## Point defects in crystals that contain scandium: change in volume per atom and distance to the site's neighbours

This brief covers 14 point defects in crystals that contain scandium. Their change in volume per atom and distance to the site's neighbours, as listed in the table, were calculated with PET-OMat-S in UPET.

```
crystal,crystal structure,defect,change in volume (%),mean distance to neighbours (Å)
MgSc2Ga2,P4/mbm,25% Cd,3.8,2.955
YSc3Al3N7,R3m,14.3% Si,9.0,2.829
Y2Sc2AlN5,R3m,6.67% C,0.8,2.308
YScInN3,P3m1,"Hf-doped, cell of 24 atoms",-1.7,2.264
Y2Sc5N7,R-3m,4.76% O,-0.2,2.379
Sc2AlN3,P-3m1,16.7% Si,11.4,2.758
ScAl2InS6,R3,25% Hg,4.6,2.932
ScAl2GaO6,R3,"Si-doped, cell of 40 atoms",-0.9,1.847
Sc5Ge3,P6_3/mcm,"Sn-doped, cell of 32 atoms",1.4,3.063
ScAl2GaN4,Pmm2,12.5% Cd,3.1,2.330
Sc3In2N5,C2/m,"Hf-doped, cell of 30 atoms",0.4,2.232
YSc3InN5,I4mm,"Mg-doped, cell of 50 atoms",-1.2,2.319
ScInN2,P3m1,25% Ti,-9.0,2.044
YSc2N3,Pmmm,"C-doped, cell of 24 atoms",0.7,2.369
```

In general, the change in volume per atom is larger where the distance to the site's neighbours is larger, although the trend is not strict. The tendency does not hold for Sn-doped Sc5Ge3 compared with Sc2AlN3 with 16.7% Si. Although the distance to the site's neighbours of Sn-doped Sc5Ge3 is larger, 3.063 Å as opposed to 2.758 Å, its change in volume per atom of 1.4 % is smaller than the 11.4 % of Sc2AlN3 with 16.7% Si. Y2Sc5N7 with 4.76% O and Y2Sc2AlN5 with 6.67% C also do not follow the trend. The distance to the site's neighbours is larger for Y2Sc5N7 with 4.76% O (2.379 Å) than for Y2Sc2AlN5 with 6.67% C (2.308 Å), while the change in volume per atom of Y2Sc5N7 with 4.76% O (-0.2 %) is smaller than that of Y2Sc2AlN5 with 6.67% C (0.8 %).